Table of mean nearest-neighbour distance, elastic constant C11, bulk modulus and Poisson's ratio for crystals that contain bismuth

Below are calculated values of mean nearest-neighbour distance, elastic constant C11, bulk modulus and Poisson's ratio for 11 crystals that contain bismuth. The calculations used rVV10 in the unnamed plane-wave code.

| crystal | structure | mean nearest-neighbour distance (Å) | C11 (GPa) | bulk modulus (GPa) | Poisson's ratio |
|---|---|---|---|---|---|
| Bi2Sb2S3 | R-3m | 2.87 | 87.98 | 40.7 | 0.2741 |
| Bi5PTe3Se3 | P3m1 | 3.02 | 78.97 | 39.3 | 0.2618 |
| PbBi2Te2S2 | R-3m | 3.05 | 78.66 | 37.6 | 0.2644 |
| BiSbTeSe2 | R3m | 2.97 | 76.49 | 38.2 | 0.2625 |
| Bi2Te2Se | R-3m | 3.11 | 72.22 | 34.7 | 0.2616 |
| GeBi3SbTe7 | P3m1 | 3.11 | 72.04 | 36.0 | 0.2469 |
| Bi5SbTe7Se2 | P3m1 | 3.11 | 70.61 | 35.5 | 0.2623 |
| GeBi2Te2S2 | R3m | 2.89 | 68.20 | 33.8 | 0.2746 |
| BiTe | P-3m1 | 3.16 | 67.34 | 34.7 | 0.2658 |
| SiBiTe3 | R-3 | 2.65 | 59.24 | 26.2 | 0.2794 |
| GeBiTe3 | P-31m | 2.73 | 57.00 | 26.4 | 0.2892 |

The Poisson's ratio tends to fall as the mean nearest-neighbour distance rises. Some crystals do not follow this. Compare BiTe with Bi5PTe3Se3. The mean nearest-neighbour distance of BiTe is larger, at 3.16 Å versus 3.02 Å. Its Poisson's ratio, at 0.2658 versus 0.2618, is higher all the same.